The table covers 14 films that contain platinum. Each row gives the mean nearest-neighbour distance, work function and surface energy as calculated with PBEsol in the unnamed plane-wave code.

| crystal | crystal structure | film | mean nearest-neighbour distance (Å) | work function (eV) | surface energy (J/m²) |
|---|---|---|---|---|---|
| Ni3Pd2PtSi3(010) | Amm2 | 10.5 Å | 2.325 | 4.855 | 2.011 |
| Co2Ni2Pt(11-20) | R3m | 7.7 Å | 2.378 | 4.785 | 2.401 |
| Ti2NiPtSi2(100) | Pmn2_1 | 7.4 Å | 2.386 | 4.602 | 2.665 |
| PtGe(010) | Pnma | 9.2 Å | 2.464 | 4.932 | 1.421 |
| TiPtSi(001) | Pnma | 7.3 Å | 2.469 | 4.316 | 2.516 |
| Al3Pt2(10-10) | P-3m1 | 10.9 Å | 2.479 | 4.792 | 2.111 |
| Zn2NiPt(110) | Pmmm | 8.6 Å | 2.512 | 4.977 | 1.602 |
| Ti2GaPt2Sb(110) | I-42d | 10.7 Å | 2.538 | 4.259 | 1.845 |
| Pt4Os(10-11) | R-3m | 4.8 Å | 2.551 | 5.652 | 2.210 |
| MnPt3(111) | Cu3Au type | 11.2 Å | 2.706 | 5.325 | 2.006 |
| PdPt2Sn6(10-10) | P-3m1 | 15.7 Å | 2.735 | 4.405 | 0.876 |
| AgAu2Pt3(100) | C2 | 7.0 Å | 2.746 | 5.647 | 1.372 |
| PaPt3(0001) | P6_3/mmc | 5.0 Å | 2.823 | 4.721 | 1.545 |
| GdPt3(111) | Cu3Au type | 9.4 Å | 2.827 | 4.292 | 1.752 |

In this table the work function and the surface energy show no clear relation. Split the table into the 3 crystals that contain titanium and the others: the mean work function is 4.392 eV for the first group and 4.944 eV for the second. Of all entries, Pt4Os(10-11) has the largest work function (5.652 eV), while the work function of Ti2GaPt2Sb(110) is smallest (4.259 eV).